## Mean nearest-neighbour distance and surface energy of films with (100) faces

For 14 films with (100) faces, the table gives the mean nearest-neighbour distance and surface energy as obtained from MEAM calculations carried out with LAMMPS 22 Jul 2025.

| crystal | crystal structure | film | mean nearest-neighbour distance (Å) | surface energy (J/m²) |
|---|---|---|---|---|
| CaMg(100) | Cmmm | 3.9 Å | 3.303 | 0.555 |
| CoNi6(100) | C2/m | 5.0 Å | 2.423 | 1.887 |
| Fe4Ni(100) | C2/m | 11.6 Å | 2.445 | 2.305 |
| Ni3Cu(100) | I4/mmm | 7.1 Å | 2.469 | 1.743 |
| Ni5Pt(100) | C2/m | 18.4 Å | 2.493 | 1.496 |
| Fe4Co(100) | C2/m | 5.7 Å | 2.408 | 2.486 |
| Ni5Pd(100) | C2/m | 3.8 Å | 2.423 | 1.853 |
| VCo3(100) | I4/mmm | 5.2 Å | 2.394 | 2.441 |
| CoCu4(100) | C2/m | 14.6 Å | 2.517 | 1.444 |
| Fe2CoNi(100) | Imm2 | 4.9 Å | 2.419 | 2.203 |
| NiCu6(100) | C2/m | 8.4 Å | 2.480 | 1.369 |
| Si3C(100) | Pmn2_1 | 5.0 Å | 2.007 | 2.152 |
| AlCo2Ni(100) | I4/mmm | 5.3 Å | 2.476 | 2.205 |
| CoNi4(100) | C2/m | 7.1 Å | 2.455 | 1.962 |

As a rule, though not always, a crystal with a larger mean nearest-neighbour distance has a lower surface energy. The trend does not hold for AlCo2Ni(100) and Ni5Pd(100). With 2.476 Å, AlCo2Ni(100) has the larger mean nearest-neighbour distance (against 2.423 Å for Ni5Pd(100)), but its surface energy is higher: 2.205 J/m² against 1.853 J/m². Although the mean nearest-neighbour distance is almost equal for Fe4Ni(100) (2.445 Å) and Ni5Pt(100) (2.493 Å), the surface energy differs markedly, 2.305 J/m² against 1.496 J/m².